Consider the 9 crystals that contain carbon in the table below, whose mean nearest-neighbour distance and formation energy have been obtained from PBEsol calculations run in SIESTA.

```
crystal     structure  mean nearest-neighbour distance (Å)  formation energy (eV/atom)
Hf3VC4          Pm-3m                               2.2562                      -0.812
Zr8Al2C3N3      P-3m1                               2.3671                      -1.333
Si3Ge3PbC          Cm                               2.1593                       0.270
Si5Sn2C3           Cm                               2.0299                       0.292
HfTa3WC5         Imm2                               2.2108                      -0.636
V4AsPC2         P-3m1                               2.1591                      -0.723
Hf2PC            R-3m                               2.3952                      -1.184
Al6C5            C2/m                               2.0331                       0.258
NbV3W2C3           R3                               2.0511                      -0.437
```

The mean nearest-neighbour distance ranges from 2.0299 Å for Si5Sn2C3 up to 2.3952 Å for Hf2PC. The mean nearest-neighbour distance and the formation energy tend to move in opposite directions: where the mean nearest-neighbour distance is larger, the formation energy is usually lower.

One exception is Si3Ge3PbC compared with NbV3W2C3. Its mean nearest-neighbour distance of 2.1593 Å exceeds the 2.0511 Å of NbV3W2C3, while its formation energy of 0.270 eV/atom is higher than the -0.437 eV/atom of NbV3W2C3. The crystals Si3Ge3PbC and V4AsPC2 have nearly the same mean nearest-neighbour distance, 2.1593 Å and 2.1591 Å, yet their formation energy differs clearly: 0.270 eV/atom against -0.723 eV/atom.